This table covers 11 crystals of space group P4/nmm. Its columns hold the volume per atom and density, which we obtain from PBEsol calculations in VASP 6.6.1. The column of mean atomic mass needs no calculation. We read it off the formula.

```
crystal   volume per atom (Å³)  mean atomic mass (u)  density (g/cm³)
TiCd                      18.2                  80.1              7.3
La2AsN                    24.0                  91.7              6.3
CuAgS                     15.3                  67.8              7.4
InCu2                     15.3                  80.6              8.8
InSb                      27.5                 118.3              7.1
GaIrRe6                   14.5                 172.4             19.8
PrAl2Ag2                  20.1                  82.1              6.8
YIn2                      25.4                 106.2              7.0
TiPbN2                    14.1                  70.8              8.3
MnCrCoRh                  12.3                  67.2              9.1
Cu3Mo2                    13.0                  76.5              9.8
```

The volume per atom and the density mostly move in opposite directions in this table. The tendency fails for InSb against La2AsN: the volume per atom of InSb is larger (27.5 Å³ versus 24.0 Å³), and still its density is higher (7.1 g/cm³ versus 6.3 g/cm³).

We see that InSb is denser than La2AsN despite the larger volume per atom. Its atoms weigh 118.3 u on average, while those of La2AsN weigh 91.7 u. Because density is mass per atom divided by volume per atom, the heavier atoms decide the outcome. We find the largest volume per atom for InSb, at 27.5 Å³, and the smallest volume per atom for MnCrCoRh, at 12.3 Å³.